## Density of states near the Fermi level and Fermi velocity computed for crystals of three elements

Here are 8 crystals of three elements. For each I give the density of states near the Fermi level and Fermi velocity as I calculated them at the PBEsol level with FLEUR MaX-R8.1. Before these calculations I had relaxed the crystal structures with PBE.

```json
[
  {"crystal": "CoAgW2", "structure": "Pmmm", "DOS within 0.2 eV of the Fermi level (states/eV per atom)": 0.94, "mean Fermi velocity (×10⁵ m/s)": 3.17},
  {"crystal": "La2AlCu", "structure": "P4/mmm", "DOS within 0.2 eV of the Fermi level (states/eV per atom)": 0.88, "mean Fermi velocity (×10⁵ m/s)": 3.20},
  {"crystal": "AlWN2", "structure": "Imm2", "DOS within 0.2 eV of the Fermi level (states/eV per atom)": 0.32, "mean Fermi velocity (×10⁵ m/s)": 3.83},
  {"crystal": "CaZrBi2", "structure": "R-3m", "DOS within 0.2 eV of the Fermi level (states/eV per atom)": 0.28, "mean Fermi velocity (×10⁵ m/s)": 5.47},
  {"crystal": "NaHgCl2", "structure": "P4/mmm", "DOS within 0.2 eV of the Fermi level (states/eV per atom)": 0.26, "mean Fermi velocity (×10⁵ m/s)": 6.42},
  {"crystal": "TiTaC2", "structure": "P4/mmm", "DOS within 0.2 eV of the Fermi level (states/eV per atom)": 0.30, "mean Fermi velocity (×10⁵ m/s)": 6.76},
  {"crystal": "AlPtIr", "structure": "P3m1", "DOS within 0.2 eV of the Fermi level (states/eV per atom)": 0.37, "mean Fermi velocity (×10⁵ m/s)": 6.98},
  {"crystal": "Zr2CN", "structure": "P4/mmm", "DOS within 0.2 eV of the Fermi level (states/eV per atom)": 0.26, "mean Fermi velocity (×10⁵ m/s)": 7.88}
]
```

I get the highest Fermi velocity for Zr2CN (7.88 ×10⁵ m/s) and the lowest Fermi velocity for CoAgW2 (3.17 ×10⁵ m/s). Where the density of states near the Fermi level is higher, the Fermi velocity is mostly lower. AlPtIr and CaZrBi2 don't fit the trend. Although AlPtIr has the higher density of states near the Fermi level (0.37 states/eV per atom versus 0.28 states/eV per atom), its Fermi velocity is higher: 6.98 ×10⁵ m/s against 5.47 ×10⁵ m/s.